# Birefringence and band gap in a set of crystals that contain boron

For 18 crystals that contain boron we calculated the birefringence and band gap with PBEsol, using the unnamed code, and the results are collected in the following table.

| crystal | structure | birefringence, extraordinary less ordinary index | band gap (eV) |
|---|---|---|---|
| BPO4 | I-4 | 0.01 | 7.33 |
| CsBe2BO3F2 | R32 | -0.07 | 6.05 |
| LiGeBO4 | I-4 | 0.01 | 4.63 |
| BN | zinc blende | 0.00 | 4.30 |
| Al2BN3 | P6_3mc | -0.01 | 4.23 |
| B6AsN5 | P31m | 0.06 | 3.45 |
| Al2GaB3N6 | P3m1 | 0.03 | 3.43 |
| B6PN5 | P31m | 0.04 | 3.40 |
| Ca4LiB3N6 | Im-3m | 0.00 | 2.18 |
| Sc3Al3GaB5N12 | P31m | -0.11 | 2.12 |
| Ca3LiMgB3N6 | R-3m | -0.04 | 2.05 |
| AlAg2BS4 | I-4 | -0.10 | 2.01 |
| YAlBN3 | P3m1 | -0.26 | 1.59 |
| GaAg2BS4 | I-4 | -0.08 | 1.55 |
| LiMg4B3N6 | Im-3m | 0.00 | 1.27 |
| BAs | zinc blende | 0.00 | 1.08 |
| BP | wurtzite | 0.08 | 0.83 |
| AlB3P4 | P-43m | 0.00 | 0.81 |

The highest birefringence belongs to BP (0.08). The lowest birefringence belongs to YAlBN3 (-0.26). We see no clear link between the band gap and the birefringence among these crystals. Among the crystals that contain aluminium, 6 in all, the mean birefringence is -0.07, while the remaining crystals average 0.00.